Computed minimum direct gap and effective hole mass for crystals of three elements

The table lists the minimum direct gap and effective hole mass of 12 crystals of three elements. All values were calculated with PBEsol in Elk 10.4.9. The structures used here come from an earlier relaxation with r2SCAN.

| crystal | minimum direct gap (eV) | hole mass (mₑ) |
|---|---|---|
| InAlSb2 (P3m1) | 0.304 | 0.1 |
| ScPdAs (half-Heusler) | 0.484 | 0.2 |
| GaBP2 (P-4m2) | 0.677 | 0.2 |
| AlInP2 (P3m1) | 1.497 | 0.3 |
| PbTiO3 (cubic perovskite) | 1.587 | 0.4 |
| CaMg2N2 (P-3m1) | 2.135 | 0.5 |
| SrMg2N2 (P-3m1) | 1.799 | 0.5 |
| KAgI2 (P-3m1) | 2.207 | 0.8 |
| CsCaH3 (cubic perovskite) | 2.943 | 0.8 |
| LuTaO4 (P-4m2) | 2.713 | 1.4 |
| KAgCl2 (P-3m1) | 2.572 | 1.5 |
| ZrGeO4 (Cmmm) | 1.317 | 1.7 |

The largest minimum direct gap in the table belongs to CsCaH3, at 2.943 eV. The smallest belongs to InAlSb2, at 0.304 eV. As a rule, a larger effective hole mass goes with a larger minimum direct gap in this table. An exception is ZrGeO4. Its effective hole mass of 1.7 mₑ is larger than the 0.5 mₑ of CaMg2N2. Its minimum direct gap of 1.317 eV is smaller than the 2.135 eV of CaMg2N2.